Results for crystals of space group P-3m1 that contain platinum: product of resistivity and mean free path, c-axis Drude plasma energy, volume per atom and maximum zone-centre phonon frequency without LO shift

For 8 crystals of space group P-3m1 that contain platinum, the product of resistivity and mean free path, c-axis Drude plasma energy, volume per atom and maximum zone-centre phonon frequency without LO shift were calculated with PBEsol in VASP. The results are given in the following table.

```
crystal,resistivity × mean free path (×10⁻¹⁶ Ω m²),c-axis Drude plasma energy (eV),volume per atom (Å³),"max. phonon at Γ, no LO shift (cm⁻¹)"
PdPtTe4,13.705,4.9,24.091,188.4
PdPtSn2,9.857,5.3,19.899,211.3
Ga3Pt2,16.778,4.0,16.271,222.9
Al3Pt2,17.119,4.3,15.870,359.4
Pt2Si3,9.245,6.0,15.803,319.5
Pt3Si2,8.909,6.1,15.752,340.7
PdPt2,4.011,7.6,14.818,200.0
Cu3Pt2,16.640,5.2,14.797,261.5
```

The largest product of resistivity and mean free path in the table belongs to Al3Pt2 (17.119 ×10⁻¹⁶ Ω m²). The smallest belongs to PdPt2 (4.011 ×10⁻¹⁶ Ω m²). In general, crystals with a higher c-axis Drude plasma energy have a smaller product of resistivity and mean free path, although the relation is not strict.

The tendency is not followed by Al3Pt2 and Ga3Pt2. Here Al3Pt2 has the higher c-axis Drude plasma energy, 4.3 eV compared with 4.0 eV, while its product of resistivity and mean free path of 17.119 ×10⁻¹⁶ Ω m² is larger than the value of 16.778 ×10⁻¹⁶ Ω m² for Ga3Pt2. The c-axis Drude plasma energy is nearly the same for PdPtSn2 and Cu3Pt2 (5.3 eV and 5.2 eV), but their products of resistivity and mean free path differ clearly, at 9.857 ×10⁻¹⁶ Ω m² and 16.640 ×10⁻¹⁶ Ω m².